### Zinc-doped crystals: maximum gap near the Fermi level and change in volume per atom

We calculated the maximum gap near the Fermi level and change in volume per atom of 11 zinc-doped crystals with r2SCAN in the unnamed code, and the results are listed below.

```
crystal      crystal structure                      defect  max. gap near the Fermi level (eV)  change in volume (%)
Cu2HgSiTe4               I-42m  Zn-doped, cell of 32 atoms                               0.257                 1.601
CuAgHgSiSe4                I-4  Zn-doped, cell of 32 atoms                               0.292                −1.494
CdAg2SnSeS3                 Cm  Zn-doped, cell of 32 atoms                               0.468                −0.419
GaSb               zinc blende  Zn-doped, cell of 32 atoms                               0.473                −0.428
SnS                       Pnma  Zn-doped, cell of 32 atoms                               1.254                 0.207
Sc3Ga2InN6                  Cm  Zn-doped, cell of 24 atoms                               1.831                 0.570
SrTe                 rock salt  Zn-doped, cell of 32 atoms                               2.026                −0.119
LaGaSe2O                Pca2_1  Zn-doped, cell of 40 atoms                               2.095                −0.559
CdCN2                     R-3m  Zn-doped, cell of 32 atoms                               2.607                −2.610
MgAl2O4                   Cmcm  Zn-doped, cell of 70 atoms                               5.769                 0.717
LiF                  rock salt  Zn-doped, cell of 54 atoms                               5.957                 4.300
```

We looked for a connection between the maximum gap near the Fermi level and the change in volume per atom in these data, but there is no clear one. Of all the crystals in the table, Zn-doped LiF has the largest change in volume per atom at 4.300 %, while Zn-doped CdCN2 has the smallest change in volume per atom at −2.610 %.